## Calculated product of resistivity and mean free path, density of states near the Fermi level, Drude plasma energy and lattice parameter a of crystals with the bcc structure

Given below are product of resistivity and mean free path, density of states near the Fermi level, Drude plasma energy and lattice parameter a of 6 crystals with the bcc structure, as calculated with revPBE using SIESTA 5.4.2.

```json
[
  {"crystal": "Na", "resistivity × mean free path (×10⁻¹⁶ Ω m²)": 14.56, "DOS within 0.2 eV of the Fermi level (states/eV per atom)": 0.5, "Drude plasma energy (eV)": 6.04, "a (Å)": 4.252},
  {"crystal": "Li", "resistivity × mean free path (×10⁻¹⁶ Ω m²)": 9.61, "DOS within 0.2 eV of the Fermi level (states/eV per atom)": 0.5, "Drude plasma energy (eV)": 6.69, "a (Å)": 3.465},
  {"crystal": "W", "resistivity × mean free path (×10⁻¹⁶ Ω m²)": 8.95, "DOS within 0.2 eV of the Fermi level (states/eV per atom)": 0.4, "Drude plasma energy (eV)": 7.25, "a (Å)": 3.200},
  {"crystal": "Mo", "resistivity × mean free path (×10⁻¹⁶ Ω m²)": 6.18, "DOS within 0.2 eV of the Fermi level (states/eV per atom)": 0.6, "Drude plasma energy (eV)": 8.43, "a (Å)": 3.173},
  {"crystal": "Ta", "resistivity × mean free path (×10⁻¹⁶ Ω m²)": 4.35, "DOS within 0.2 eV of the Fermi level (states/eV per atom)": 1.4, "Drude plasma energy (eV)": 8.62, "a (Å)": 3.331},
  {"crystal": "Nb", "resistivity × mean free path (×10⁻¹⁶ Ω m²)": 4.02, "DOS within 0.2 eV of the Fermi level (states/eV per atom)": 1.6, "Drude plasma energy (eV)": 8.95, "a (Å)": 3.324}
]
```

- A higher density of states near the Fermi level mostly goes with a smaller product of resistivity and mean free path here.
- The trend is not followed by Na and W. The density of states near the Fermi level of Na is higher (0.5 states/eV per atom, against 0.4 states/eV per atom for W), while the product of resistivity and mean free path of Na, at 14.56 ×10⁻¹⁶ Ω m², is larger than the 8.95 ×10⁻¹⁶ Ω m² of W.
- The highest density of states near the Fermi level is found for Nb (1.6 states/eV per atom), the lowest for W (0.4 states/eV per atom).